Crystals of space group P6_422 that contain silicon, calculated lattice parameter c, minimum optical phonon frequency and mean nearest-neighbour distance

The following values of lattice parameter c, minimum optical phonon frequency and mean nearest-neighbour distance were calculated for 6 crystals of space group P6_422 that contain silicon with PBEsol, using VASP.

```
crystal,c (Å),min. optical phonon at Γ (cm⁻¹),mean nearest-neighbour distance (Å)
SiO2,5.5664,-66.78,1.6169
CrSi2,6.3160,205.27,2.4535
VSi2,6.3176,156.43,2.4713
MoSi2,6.5706,193.22,2.5528
WSi2,6.6060,154.53,2.5623
NbSi2,6.5676,141.86,2.5712
```

The mean nearest-neighbour distance is mostly larger where the lattice parameter c is larger, though not in every case. The tendency does not hold for MoSi2 and NbSi2. The lattice parameter c of MoSi2 is larger, 6.5706 Å against 6.5676 Å, but its mean nearest-neighbour distance, 2.5528 Å, is smaller than that of NbSi2, 2.5712 Å. Moving down the group in the series CrSi2 2.4535 Å, MoSi2 2.5528 Å, WSi2 2.5623 Å, the mean nearest-neighbour distance grows at each step. Negative entries in the phonon frequency table denote imaginary frequencies. Where they occur, the structure is not stable in the given form.